### A look at surface energy and band gap across films with (11-20) faces

We calculated surface energy and band gap for 8 films with (11-20) faces with r2SCAN, using GPAW, and put the results in the table below.

| crystal | crystal structure | film | surface energy (J/m²) | band gap (eV) |
|---|---|---|---|---|
| TiCrC2(11-20) | R-3m | 4.4 Å | 3.1 | 0.00 |
| Nb2CS(11-20) | P6_3/mmc | 8.2 Å | 2.1 | 0.00 |
| TiSiC2(11-20) | P3m1 | 6.5 Å | 2.0 | 1.00 |
| Sn3Te2Se(11-20) | P-3m1 | 6.5 Å | 0.5 | 0.00 |
| Zn4SeS3(11-20) | P3m1 | 3.8 Å | 0.4 | 3.55 |
| GeSnTeSe(11-20) | R3m | 10.5 Å | 0.3 | 0.68 |
| Cd2TeS(11-20) | R3m | 8.7 Å | 0.3 | 1.80 |
| KBiS2(11-20) | R-3m | 4.2 Å | 0.2 | 2.71 |

Surface energy and band gap mostly pull in opposite directions in this table. One exception is Zn4SeS3(11-20) against GeSnTeSe(11-20): Zn4SeS3(11-20) has the higher surface energy (0.4 J/m² versus 0.3 J/m²), but its band gap is larger, 3.55 eV versus 0.68 eV. If you split off the 4 crystals that contain sulfur, their average band gap is 2.02 eV, compared with 0.42 eV for the others.